I ran LDA calculations in VASP for 7 crystals that contain nitrogen, and the table collects the resulting degree of spin polarisation near the Fermi level and net spin moment per atom. All structures used here come from an earlier relaxation with PBEsol.

| crystal | structure | degree of spin polarisation (%) | net moment per atom (μB) |
|---|---|---|---|
| RbAlCuN2 | P-4m2 | 7 | 0.04 |
| Fe4N | R-3m | 16 | 1.11 |
| Fe4N | P-43m | 40 | 1.32 |
| V4Co4N | Imm2 | 3 | 0.04 |
| Ta4Cr2N3 | C2/m | 3 | 0.11 |
| Cd2Co3Ni3N2 | P4mm | 21 | 0.31 |
| Cd2Co3Ni3N2 | Pmmm | 6 | 0.19 |

The mean net spin moment per atom is 0.18 μB for the 3 crystals that contain cobalt and 0.65 μB for all the others. If you compare degrees of spin polarisation near the Fermi level and net spin moments per atom, the crystals with the higher degrees of spin polarisation near the Fermi level mostly also have the larger net spin moments per atom. An example that does not fit is RbAlCuN2 against Ta4Cr2N3: 7 % against 3 % in degree of spin polarisation near the Fermi level, but 0.04 μB against 0.11 μB in net spin moment per atom, so the net spin moment per atom of RbAlCuN2 is smaller.